### Crystals of space group Pm-3m: formation energy and electron–phonon coupling constant

The table below gives the formation energy and electron–phonon coupling constant of 9 crystals of space group Pm-3m, which I calculated with r2SCAN in the unnamed plane-wave code.

| crystal | formation energy (eV/atom) | electron–phonon coupling λ |
|---|---|---|
| Zr4BN3 | -1.672 | 0.6 |
| Sc3GaO | -1.663 | 0.4 |
| Y3AlO | -1.503 | 0.4 |
| Sc3InN | -1.294 | 0.2 |
| Sr3MgO | -1.153 | 0.3 |
| La3ZrO | -1.143 | 0.7 |
| Lu4O | -1.119 | 0.9 |
| La3InN | -1.043 | 0.3 |
| Ti3InC | -0.678 | 0.3 |

Sorting by formation energy does not bring the electron–phonon coupling constant into any clear order. At the top end of electron–phonon coupling constant is Lu4O with 0.9. At the bottom end is Sc3InN with 0.2.